The table lists 16 crystals that contain aluminium together with their mean nearest-neighbour distance and formation energy, as calculated with LDA in VASP.

\begin{tabular}{lrr}
\hline
crystal & mean nearest-neighbour distance (Å) & formation energy (eV/atom) \\
\hline
Al7Ni3 (Im-3m) & 2.4184 & -0.496 \\
Al8CoNi3 (C2/m) & 2.4035 & -0.452 \\
AlGa3As2N2 (Cmm2) & 2.0838 & -0.359 \\
Al2Au2PdSb (P-4m2) & 2.6644 & -0.169 \\
Ga3AlAs4 (Cm) & 2.4290 & -0.342 \\
SrAl2SnO6 (R32) & 1.9450 & -2.902 \\
LaScAl2O6 (P4/mmm) & 1.9658 & -3.537 \\
Al2Ga2P3N (Amm2) & 2.1253 & -0.512 \\
AlAgSe2 (I-42d) & 2.4360 & -0.575 \\
AlGaO3 (R-3) & 1.8692 & -2.866 \\
Mg3Al4 (C2/m) & 2.9094 & 0.018 \\
Al5SbAs2P2 (I-4m2) & 2.4267 & -0.420 \\
Sc3Al2InN6 (C2/m) & 2.1012 & -1.597 \\
Al2AgAu (Cmmm) & 2.6245 & -0.093 \\
Al8CuAg6Pt (Pmmm) & 2.7237 & -0.185 \\
Al5InN6 (P-3m1) & 2.0458 & -1.290 \\
\hline
\end{tabular}

Where the formation energy is higher, the mean nearest-neighbour distance is usually larger too. A case that breaks the pattern is AlGa3As2N2 next to AlAgSe2. Its formation energy is higher, -0.359 eV/atom compared with -0.575 eV/atom, and still its mean nearest-neighbour distance is smaller, 2.0838 Å compared with 2.4360 Å. The mean nearest-neighbour distance ranges from 1.8692 Å for AlGaO3 up to 2.9094 Å for Mg3Al4.